This table gives 12 crystals of space group Amm2 that contain arsenic with their band gap and lattice parameter c, calculated in GPAW 26.7.0 with LDA. The mean atomic mass column comes from the formula, not from the calculations.

| crystal | band gap (eV) | mean atomic mass (u) | c (Å) |
|---|---|---|---|
| Al2In2SbAs3 | 0.000 | 78.8 | 11.85 |
| Ga5In3As8 | 0.000 | 80.8 | 11.57 |
| Al2In4B2Sb7As | 0.000 | 91.4 | 12.15 |
| Ga2In2SbAs3 | 0.000 | 89.5 | 11.91 |
| Al2In4B2SbAs7 | 0.229 | 73.8 | 11.54 |
| Al4SbAs3 | 0.738 | 56.8 | 11.51 |
| Al4GaIn3As8 | 0.780 | 70.1 | 11.52 |
| Al3GaAsP3 | 1.143 | 39.8 | 10.96 |
| Al4As3P | 1.164 | 45.5 | 11.17 |
| AlGa3AsP3 | 1.176 | 50.5 | 10.96 |
| Al2Ga2AsP3 | 1.234 | 45.2 | 10.96 |
| Ga4AsP3 | 1.264 | 55.8 | 10.96 |

Crystals that contain phosphorus (5 of them) average 11.00 Å in lattice parameter c. The others average 11.72 Å. Mean atomic mass tends to be higher where lattice parameter c is larger. One exception: the lattice parameter c of Al4As3P is larger than that of Ga4AsP3, 11.17 Å against 10.96 Å, yet its mean atomic mass, 45.5 u, is lower than 55.8 u.